Calculated effective hole mass and density for crystals of space group I4/mmm

This table covers 9 crystals of space group I4/mmm. Its columns hold the effective hole mass and density, which we obtain from PBEsol calculations in VASP.

```
crystal     hole mass (mₑ)  density (g/cm³)
CaLi2Ta2O7           1.605             6.27
Li3PO4               1.394             3.17
Ba3Zr2O7             1.348             6.14
Li3AsO4              1.317             3.99
Li3SbO4              1.216             4.67
Li2Nb2PbO7           1.021             6.11
Y2In3N5              0.620             7.39
Sr2ZnP2              0.397             3.50
Ca4Bi2S              0.160             4.67
```

Across the table, the density and the effective hole mass vary without a clear pattern between them. The effective hole mass ranges from 0.160 mₑ for Ca4Bi2S to 1.605 mₑ for CaLi2Ta2O7.